## Crystals of three elements: volume per atom and density

The following table gives the volume per atom and density of 12 crystals of three elements. The values are results of r2SCAN calculations carried out in GPAW. The mean atomic mass is fixed by the composition and is not an outcome of the calculations.

| crystal | volume per atom (Å³) | mean atomic mass (u) | density (g/cm³) |
|---|---|---|---|
| Zr3TiZn8 (R3m) | 16.1 | 70 | 7.272 |
| LuRu3B2 (P6/mmm) | 12.9 | 83 | 10.749 |
| ScAsO4 (I4_1/amd) | 11.6 | 31 | 4.376 |
| Sn3Te2Se (C2/m) | 30.4 | 115 | 6.281 |
| Ti3Nb2Ru5 (P2/m) | 15.0 | 83 | 9.248 |
| CuHg2Bi (Heusler) | 23.1 | 168 | 12.096 |
| Ti5NbN6 (P-3m1) | 9.7 | 35 | 5.924 |
| MgSc2S4 (spinel) | 21.6 | 35 | 2.657 |
| Nb2Cd3As4 (P-43m) | 24.2 | 91 | 6.278 |
| HfMoS4 (Cmmm) | 20.7 | 67 | 5.376 |
| ScTaO4 (I-4m2) | 13.2 | 48 | 6.100 |
| Zr4Pt7Ge6 (Im-3m) | 16.9 | 127 | 12.498 |

On the whole, the density is higher where the mean atomic mass is higher. An exception is Sn3Te2Se: its mean atomic mass is higher than that of LuRu3B2 (115 u against 83 u), yet its density is lower (6.281 g/cm³ against 10.749 g/cm³). Because the atoms of Sn3Te2Se take up more room than those of LuRu3B2, at 30.4 Å³ compared with 12.9 Å³, Sn3Te2Se is the less dense of the two in spite of its heavier atoms. Dividing the table by whether the crystals contain scandium gives a mean density of 4.378 g/cm³ for the 3 that do and 8.414 g/cm³ for those that do not.